Crystals that contain oxygen: effective electron masses

I ran rSCAN calculations in VASP for 14 crystals that contain oxygen, and the table collects the resulting effective electron masses. The geometries were relaxed beforehand, using PBEsol. Unlike the other values, the mean atomic mass comes straight from the chemical formula.

\begin{tabular}{lrrr}
\hline
crystal & structure & electron mass (mₑ) & mean atomic mass (u) \\
\hline
HfTiPb2O6 & R3m & 1.24 & 73.7 \\
BaSrHf2O6 & Fm-3m & 0.48 & 67.8 \\
TaSbO4 & Pmn2\_1 & 1.98 & 61.1 \\
Sr2ZrHfO6 & Pmm2 & 0.60 & 54.1 \\
ZrW2O8 & C2/m & 0.83 & 53.4 \\
Sr2TiPbO6 & P4mm & 0.31 & 52.6 \\
Sr2ZrSnO6 & Pmm2 & 0.33 & 48.1 \\
CrAgO2 & C2/m & 0.89 & 48.0 \\
ZrWMoO8 & Cm & 0.89 & 45.4 \\
LaYSc2O6 & I-42m & 0.95 & 41.4 \\
MoTeO6 & P4mm & 0.33 & 39.9 \\
Li2TaNbO6 & R-3 & 0.64 & 38.4 \\
ScTaSi2O8 & I-4m2 & 1.83 & 34.2 \\
NbVO5 & Cm & 1.36 & 32.0 \\
\hline
\end{tabular}

The effective electron masses range from 0.31 mₑ for Sr2TiPbO6 up to 1.98 mₑ for TaSbO4. There is no obvious pattern connecting the mean atomic mass with the effective electron mass in this set. The 3 crystals that contain tantalum average 1.48 mₑ in effective electron mass. The remaining ones average 0.75 mₑ.